Point defects in crystals that contain silver: distance to the site's neighbours and density of states near the Fermi level

Below are the distance to the site's neighbours and density of states near the Fermi level of 14 point defects in crystals that contain silver. All values were calculated with PBE in VASP.

```
crystal    crystal structure                                           defect  mean distance to neighbours (Å)  DOS within 0.4 eV of the Fermi level (states/eV per atom)
AgPt                 WC type                                         5.56% Ni                           2.8203                                                      0.495
AgSnSe2                 R-3m                       Cl-doped, cell of 28 atoms                           2.9849                                                      0.291
Al3Ag                 P4/mmm  16.7% Si, −1% biaxial strain in the (001) plane                           2.8602                                                      0.361
CdAgSb          half-Heusler                       Sn-doped, cell of 24 atoms                           2.8925                                                      0.346
CuAg2Sn                 Pmm2                                           25% Ga                           2.8525                                                      0.271
LiAg2AsO4              I-42m                       Hg-doped, cell of 32 atoms                           2.5422                                                      0.107
In3Ag5                 P-3m1                       Pb-doped, cell of 32 atoms                           3.0766                                                      0.358
Ag                      C2/m                                         12.5% Pt                           2.9084                                                      0.262
Ag2Au              CdI2 type                                           25% In                           3.0375                                                      0.295
Ag3Sb                   Pmm2                                         8.33% Cd                           3.0895                                                      0.321
MgAg3                   Cmmm                       Zn-doped, cell of 32 atoms                           2.9160                                                      0.281
AlAg                 WC type                                         5.56% Pd                           2.8416                                                      0.270
AgAu                    R-3m                                           25% Cd                           2.9503                                                      0.295
Li2AgP              P6_3/mmc                                         6.25% Cd                           2.9465                                                      0.099
```

The distance to the site's neighbours of Ag3Sb with 8.33% Cd, 3.0895 Å, is the largest value in the table, and that of Hg-doped LiAg2AsO4, 2.5422 Å, is the smallest. The distance to the site's neighbours does not follow the density of states near the Fermi level in any clear way for these crystals.